Calculated mean nearest-neighbour distance and formation energy of crystals of space group Pmm2

For 15 crystals of space group Pmm2 I calculated the mean nearest-neighbour distance and formation energy with PET-OMat-S, running the calculations in UPET. The table lists the results. The column with the mean atomic mass comes from the formulas, not from the calculations.

\begin{tabular}{lrrr}
\hline
crystal & mean nearest-neighbour distance (Å) & formation energy (eV/atom) & mean atomic mass (u) \\
\hline
Zr5Ta3Si8 & 2.6519 & -0.423 & 76.5 \\
NiIrSi2 & 2.3780 & -0.502 & 76.8 \\
ZrTaSiGe & 2.6707 & -0.361 & 93.2 \\
Mn2FeCo & 2.4251 & 0.008 & 56.2 \\
AlGaInSbAs2 & 2.5761 & -0.236 & 80.5 \\
CuIrW2 & 2.7212 & 0.018 & 155.9 \\
PtRu3 & 2.6787 & 0.047 & 124.6 \\
TiGa2InSb4 & 2.7334 & -0.018 & 98.6 \\
YGaIn2N4 & 2.2803 & -0.260 & 55.5 \\
MgMnTeSe & 2.6237 & -0.652 & 71.5 \\
Nb3AlPtMo3 & 2.6011 & -0.264 & 98.6 \\
Nb3Co2NiRu6 & 2.6748 & -0.133 & 88.5 \\
Y2ScAlN4 & 2.1016 & -1.486 & 38.2 \\
Ti2TaNbSi8 & 2.5190 & -0.459 & 49.5 \\
Fe2Ni2PdPt3 & 2.6271 & -0.171 & 115.1 \\
\hline
\end{tabular}

Of all the crystals here, TiGa2InSb4 has the largest mean nearest-neighbour distance (2.7334 Å) and Y2ScAlN4 the smallest mean nearest-neighbour distance (2.1016 Å). On the whole, a higher mean atomic mass goes with a larger mean nearest-neighbour distance in this table. Against this tendency, the mean nearest-neighbour distance of Nb3AlPtMo3 (2.6011 Å) is smaller than that of Zr5Ta3Si8 (2.6519 Å), although Nb3AlPtMo3 has a higher mean atomic mass (98.6 u against 76.5 u).

I should point out that these calculations say nothing about whether every crystal listed can actually be made. Some are known only on paper.